**Results for crystals that contain selenium: volume per atom, minimum direct gap and formation energy**

Calculated values of volume per atom, minimum direct gap and formation energy are given for 12 crystals that contain selenium. All calculations were carried out in VASP at the PBE+rVV10L level.

| crystal | volume per atom (Å³) | minimum direct gap (eV) | formation energy (eV/atom) |
|---|---|---|---|
| MoSeS (P-3m1) | 19.5 | 1.55 | -0.81 |
| W2SeS3 (P3m1) | 18.9 | 1.39 | -0.80 |
| WTeSe (P-3m1) | 23.2 | 1.31 | -0.27 |
| Mo2SeS3 (P3m1) | 18.8 | 1.26 | -0.89 |
| WMoTe2Se2 (P3m1) | 23.0 | 1.14 | -0.36 |
| W2TeSe3 (P3m1) | 21.9 | 1.13 | -0.40 |
| Pb6Te3SeS2 (P31m) | 38.9 | 0.98 | -0.32 |
| Pb2TeSe (P3m1) | 40.0 | 0.97 | -0.31 |
| Mo2Te3Se (P3m1) | 24.2 | 0.85 | -0.35 |
| Ga3InSe4 (P3m1) | 26.6 | 0.58 | -0.53 |
| WMoTe2Se2 (P-6m2) | 23.1 | 0.46 | -0.34 |
| Zn2TeSe (P3m1) | 26.1 | 0.43 | -0.51 |

In general, a larger minimum direct gap goes with a smaller volume per atom in this table, although the relation does not hold for every pair. An exception to this tendency is Pb6Te3SeS2: its minimum direct gap is larger than that of WMoTe2Se2 (P-6m2) (0.98 eV against 0.46 eV), yet its volume per atom is larger (38.9 Å³ against 23.1 Å³). When the table is divided into the 4 crystals that contain sulfur and the rest, mean values of the minimum direct gap of 1.29 eV and 0.86 eV are found.